Using MACE with MACE-MPA-0, we computed the volume per atom and formation energy of 14 crystals of space group Pnma, and the table reports the results. Unlike the other columns, the mean atomic mass is fixed by the formula and was not calculated.

```
crystal,volume per atom (Å³),mean atomic mass (u),formation energy (eV/atom)
ZrTe,24.51,109.41,-0.8989
SiO2,12.58,20.03,-2.7871
BaAl2Si2,23.45,49.49,-0.3007
WP,14.61,107.41,-0.4197
BaH2,18.34,46.45,-0.5644
NbIrSi,14.99,104.40,-0.8656
TaFeP,12.70,89.26,-0.8426
YNi,20.28,73.80,-0.4316
AgTe,27.59,117.73,-0.0707
SrCO3,13.47,29.53,-2.4679
NiSn,17.02,88.70,-0.1935
IrGe,15.93,132.43,-0.3302
TaIrSi,14.81,133.75,-0.8204
BeAl2O4,8.39,18.14,-3.1120
```

A larger volume per atom is mostly accompanied by a higher formation energy in this set, though not in every case. Compared with WP, ZrTe has a larger volume per atom (24.51 Å³ versus 14.61 Å³) but a formation energy that is lower (-0.8989 eV/atom versus -0.4197 eV/atom), contrary to the general tendency. The values of the volume per atom span a range between BeAl2O4, at 8.39 Å³, and AgTe, at 27.59 Å³. Although the volume per atom of SiO2 (12.58 Å³) is close to that of TaFeP (12.70 Å³), their formation energies differ clearly, at -2.7871 eV/atom and -0.8426 eV/atom. Taking only the 3 crystals that contain oxygen, the mean volume per atom comes to 11.48 Å³. Over all other entries it is 18.57 Å³.